## The calculated volume per atom and net spin moment per atom outside the frozen 4f shells of a set of crystals of three elements

The table brings together 9 crystals of three elements and their volume per atom and net spin moment per atom outside the frozen 4f shells, every figure the result of a calculation with PBE+U, run in VASP 6.6.1.

| crystal | volume per atom (Å³) | net moment per atom, without frozen 4f (μB) |
|---|---|---|
| Ho2Mn2O7 (Fd-3m) | 11.35 | 0.5 |
| TbMnO3 (Pnma) | 11.80 | 0.8 |
| Nd2Ni2O5 (Pbam) | 12.49 | 0.0 |
| ErMn2F8 (I-42m) | 12.76 | 0.0 |
| PrVO4 (I4_1/amd) | 15.26 | 0.0 |
| Gd2Tb2Ni3 (P-3) | 22.03 | 2.1 |
| Sm7Gd2Co6 (R-3) | 23.33 | 0.9 |
| NdEu2Cd11 (Immm) | 26.05 | 1.0 |
| Eu5Dy5Ge6 (Amm2) | 28.16 | 2.3 |

No crystal in the table has a volume per atom above that of Eu5Dy5Ge6, which comes to 28.16 Å³, and none falls below that of Ho2Mn2O7, at 11.35 Å³. As a loose trend, the net spin moment per atom outside the frozen 4f shells is larger in those crystals whose volume per atom is larger. One pair that breaks the pattern is PrVO4 and TbMnO3. Although PrVO4 has a larger volume per atom (15.26 Å³, compared with 11.80 Å³ for TbMnO3), its net spin moment per atom outside the frozen 4f shells is smaller (0.0 μB, compared with 0.8 μB). The 4 crystals that contain oxygen have a mean volume per atom of 12.72 Å³, against 22.47 Å³ for the rest.